## Table of shear modulus, volume per atom and maximum zone-centre phonon frequency without LO shift for crystals of three elements

The data set covers 15 crystals of three elements. For each of them the table gives the shear modulus, volume per atom and maximum zone-centre phonon frequency without LO shift, calculated with SevenNet-l3i5 in SevenNet.

```
crystal             shear modulus (GPa)  volume per atom (Å³)  max. phonon at Γ, no LO shift (cm⁻¹)
HfNbO4 (P2_1/c)                    73.2                  12.6                                   679
HfMo2C3 (P-3m1)                   126.1                  11.1                                   615
LuNbO4 (Cmmm)                      76.7                  13.1                                   770
Ge2SeS (R-3m)                      31.6                  21.6                                   213
Ta8Ag2O21 (C2/m)                   65.7                  11.7                                   887
CrCo2Se4 (C2/m)                    40.0                  17.5                                   260
ScNbSi4 (Amm2)                     60.9                  15.9                                   375
Zn2TeSe (P3m1)                     20.0                  26.7                                   192
In2SnO5 (Pnma)                     40.5                  14.9                                   820
Zr3Hf2O10 (R-3m)                   98.8                  11.2                                   608
InSbF6 (R-3)                        5.7                  17.3                                   609
LuPd4P2 (P4_2/mnm)                 23.4                  16.2                                   335
ZnSiN2 (P3m1)                      79.8                  10.8                                  1016
Zn4SiS6 (Cc)                       26.4                  20.3                                   546
Ge2SnPb (R3m)                      11.5                  31.2                                   206
```

I find the highest shear modulus for HfMo2C3 (126.1 GPa) and the lowest shear modulus for InSbF6 (5.7 GPa). On the whole, a larger volume per atom goes with a lower shear modulus in this table.

Ge2SeS has a larger volume per atom than InSbF6 (21.6 Å³ against 17.3 Å³), yet its shear modulus is higher (31.6 GPa against 5.7 GPa). I split the table into the 3 crystals that contain hafnium and the others. The mean shear modulus is 99.4 GPa for the first group and 40.2 GPa for the second.